# Calculated density of states near the Fermi level, Poisson's ratio and Young's modulus of elemental crystals

Calculations with LDA in GPAW 26.7.0 supplied the density of states near the Fermi level, Poisson's ratio and Young's modulus shown below for 16 elemental crystals.

```
crystal	DOS within 0.2 eV of the Fermi level (states/eV per atom)	Poisson's ratio	Young's modulus (GPa)
Fe (fcc)	1.6	0.254	517.7
Mn (fcc)	1.4	0.301	398.5
Nb (Fd-3m)	1.0	0.382	134.0
Re (fcc)	0.8	0.286	517.4
Cr (bcc)	0.7	0.305	350.7
Sn (I4/mmm)	0.5	0.394	38.2
Li (fcc)	0.5	0.323	16.0
Li (bcc)	0.5	0.371	11.7
Pb (fcc)	0.5	0.387	35.6
W (bcc)	0.5	0.294	413.1
Tl (bcc)	0.4	0.417	22.0
Al (hcp)	0.4	0.377	59.9
Al (P6_3/mmc)	0.4	0.338	81.2
Cu (hcp)	0.3	0.351	165.8
Cu (fcc)	0.3	0.349	170.6
Ag (fcc)	0.3	0.376	104.3
```

A higher Young's modulus generally goes with a lower Poisson's ratio in this table, with some exceptions. The tendency does not hold for Nb and Li (fcc). With a Young's modulus of 134.0 GPa, Nb exceeds Li (fcc) (16.0 GPa), while its Poisson's ratio of 0.382 is higher than the 0.323 of Li (fcc).